**Computed density and lattice parameter a for crystals of space group P4mm that contain phosphorus**

Listed below are 11 crystals of space group P4mm that contain phosphorus together with their density and lattice parameter a. These quantities were computed at the PET-MAD-S 1.6 level, and UPET was used for all calculations.

| crystal | density (g/cm³) | a (Å) |
|---|---|---|
| Zr2Ge2PF | 6.15 | 3.61 |
| NaLiFe2P2 | 3.73 | 3.74 |
| Li2PbAsP | 5.08 | 3.91 |
| KTi2PC | 2.68 | 4.00 |
| RbTi2PC | 3.22 | 4.01 |
| BaZn2AsP | 4.78 | 4.22 |
| In3Au3P2N2 | 8.81 | 4.23 |
| BaPd2AsP | 7.02 | 4.27 |
| Sr2Pd4SbAs2P | 7.40 | 4.42 |
| Na2Tl2PBr | 5.28 | 4.91 |
| Cs2Na2PBr | 3.33 | 5.15 |

Within this set, the lattice parameter a and the density appear to be unrelated. The lattice parameter a of BaZn2AsP and In3Au3P2N2 is almost the same (4.22 Å and 4.23 Å), but their density differs clearly (4.78 g/cm³ and 8.81 g/cm³).